# Calculated effective hole mass, formation energy and band gap for crystals that contain indium

Effective hole mass, formation energy and band gap were calculated for 7 crystals that contain indium with PBEsol in VASP and are collected below.

| crystal | structure | hole mass (mₑ) | formation energy (eV/atom) | band gap (eV) |
|---|---|---|---|---|
| ZnIn2Se4 | Ama2 | 0.25 | -0.548 | 0.7 |
| Sc2AlInN4 | Cmmm | 0.29 | -1.244 | 0.8 |
| In2Te3 | I4_1md | 0.31 | -0.225 | 1.2 |
| Al5In2AsP6 | Cm | 0.43 | -0.440 | 1.4 |
| Sc5Al2InN8 | Cmm2 | 0.49 | -1.528 | 0.9 |
| Sc3AlIn2N6 | Pmm2 | 0.51 | -1.119 | 1.0 |
| Cs2LiInCl6 | R-3m | 1.57 | -1.726 | 3.3 |

Range of effective hole mass: from 0.25 mₑ for ZnIn2Se4 to 1.57 mₑ for Cs2LiInCl6. Crystals with a larger effective hole mass mostly have a larger band gap as well. Counterexample: effective hole mass of Sc5Al2InN8 is larger than that of In2Te3 (0.49 mₑ, 0.31 mₑ), yet the band gap of Sc5Al2InN8 is smaller (0.9 eV, 1.2 eV). Sc3AlIn2N6 and Al5In2AsP6 also go against the trend: Sc3AlIn2N6 has the larger effective hole mass (0.51 mₑ vs. 0.43 mₑ), but its band gap is smaller (1.0 eV vs. 1.4 eV).